**Results for crystals that contain titanium: birefringence and entropy at 298 K**

For 6 crystals that contain titanium, the birefringence and entropy at 298 K were calculated with PBEsol, using Quantum ESPRESSO 7.5, and are collected in the table.

```
crystal	structure	birefringence, extraordinary less ordinary index	entropy at 298 K (J/(K·mol of atoms))
TiPtGe	half-Heusler	0.0000	30
TiIrSb	half-Heusler	0.0000	31
BaTiO3	R3m	-0.0969	21
PbTiO3	P4mm	-0.1046	25
TiO2	I4_1/amd	-0.1117	17
CdTiO3	R-3	-0.1559	21
```

Crystals with a higher birefringence mostly have a higher entropy at 298 K as well. Not all crystals follow this pattern. For BaTiO3, the birefringence is -0.0969 and thus higher than the -0.1046 of PbTiO3, while the entropy at 298 K of BaTiO3 (21 J/(K·mol of atoms)) is lower than that of PbTiO3 (25 J/(K·mol of atoms)). TiIrSb shows the highest entropy at 298 K of the table and TiO2 the lowest.